# Calculated band gap and mean nearest-neighbour distance of single layers that contain nitrogen

This table holds 11 single layers that contain nitrogen. Each row gives the band gap and mean nearest-neighbour distance, calculated with LDA in GPAW.

\begin{tabular}{lrr}
\hline
crystal & band gap (eV) & mean nearest-neighbour distance (Å) \\
\hline
AlN & 3.004 & 1.7889 \\
NbIN & 0.000 & 2.3164 \\
TaIN & 0.000 & 2.3169 \\
VIN & 0.000 & 2.2103 \\
B2PN & 1.559 & 1.5476 \\
Al3BN4 & 3.044 & 1.6089 \\
AlBN2 & 3.322 & 1.5247 \\
AlB3N4 & 4.166 & 1.4868 \\
ZrHfI2N2 & 0.681 & 2.4199 \\
B3P2N & 0.763 & 1.5813 \\
BN & 4.616 & 1.4360 \\
\hline
\end{tabular}

The table shows a trend. The band gap is usually smaller in crystals whose mean nearest-neighbour distance is larger. B3P2N has a mean nearest-neighbour distance of 1.5813 Å and a band gap of 0.763 eV. AlN has a larger mean nearest-neighbour distance, 1.7889 Å. Its band gap, 3.004 eV, is nonetheless larger. This pair goes against the trend. Al3BN4 and B3P2N have nearly the same mean nearest-neighbour distance, 1.6089 Å and 1.5813 Å. Their band gap differs clearly: 3.044 eV against 0.763 eV.